I ran PET-OMat-S calculations in UPET for 10 crystals of four elements, and the table gives their mean nearest-neighbour distance, minimum optical phonon frequency and formation energy.

```
crystal      structure  mean nearest-neighbour distance (Å)  min. optical phonon at Γ (cm⁻¹)  formation energy (eV/atom)
Zn2CuAuGe2         R3m                               2.5180                            36.31                     -0.0362
Al2NiCu2Ag3       Amm2                               2.6265                            54.65                     -0.0804
CsVCuN2          P-4m2                               2.2185                            43.45                     -0.2326
GaInTeSe          Ima2                               2.8495                           -47.60                     -0.2956
NbCrWSi6          I4mm                               2.5489                           119.35                     -0.3591
NiIrRuSi6         Imm2                               2.3954                            91.73                     -0.3967
Mg2TaBiN4        I-4m2                               2.2079                          -216.92                     -0.4285
Nb2W2CN           P4mm                               2.1415                           117.50                     -0.4768
PdPtSiGe        P2_1/m                               2.4665                            54.83                     -0.5470
Sc3Al3In2N8       C2/m                               2.1171                          -185.09                     -1.0117
```

The formation energy is highest for Zn2CuAuGe2 (-0.0362 eV/atom) and lowest for Sc3Al3In2N8 (-1.0117 eV/atom). Where the formation energy is higher, the mean nearest-neighbour distance is mostly larger too. An exception to this is Zn2CuAuGe2. Its formation energy (-0.0362 eV/atom) is higher than that of GaInTeSe (-0.2956 eV/atom), yet its mean nearest-neighbour distance (2.5180 Å) is smaller than the 2.8495 Å of GaInTeSe. Averaged over the 3 crystals that contain copper, the formation energy is -0.1164 eV/atom. For the rest it is -0.5022 eV/atom. The phonon frequencies follow the usual convention: an imaginary frequency is written as a negative value, and any such value shows that this form of the structure is not stable.